Calculated maximum atomic spin moment and change in volume per atom of vanadium-doped crystals

Using r2SCAN in VASP, the maximum atomic spin moment and change in volume per atom were calculated for 16 vanadium-doped crystals, and these values make up the table below.

```
crystal,crystal structure,defect,max. spin moment of an atom (μB),change in volume (%)
MnB2,P6/mmm,"V-doped, cell of 24 atoms",3.1,0.00
GaSb,zinc blende,"V-doped, cell of 32 atoms",2.1,0.36
GaCuSe2,I-42d,"V-doped, cell of 32 atoms",2.0,0.12
Cs2PtBr6,Fm-3m,"V-doped, cell of 36 atoms",1.2,-0.37
Hf2SiSnO8,I-4m2,"V-doped, cell of 24 atoms",1.1,-2.61
Cd2GeSn2O8,C2/m,"V-doped, cell of 26 atoms",1.0,-2.53
SrHfO3,cubic perovskite,"V-doped, cell of 40 atoms",1.0,-2.09
SrSnO3,R-3,"V-doped, cell of 30 atoms",1.0,-2.03
MgSiN2,Pna2_1,"V-doped, cell of 32 atoms",1.0,1.79
BaSi6N8O,Imm2,"V-doped, cell of 32 atoms",1.0,2.23
Zr2HfTiO8,I-4,"V-doped, cell of 48 atoms",1.0,-0.01
TiSiO4,F-43m,"V-doped, cell of 24 atoms",0.8,3.53
Hf2Si3C5,R3m,"V-doped, cell of 30 atoms",0.6,-2.45
SrWO4,I4_1/a,"V-doped, cell of 24 atoms",0.2,-0.56
Ba2ZnWO6,Fm-3m,"V-doped, cell of 40 atoms",0.1,-1.23
WS3,ReO3 type,"V-doped, cell of 32 atoms",0.1,-0.67
```

Comparing the change in volume per atom with the maximum atomic spin moment, no clear relation between the two can be seen for these crystals. A mean maximum atomic spin moment of 0.1 μB is found for the 3 crystals that contain tungsten, against 1.3 μB for all the others.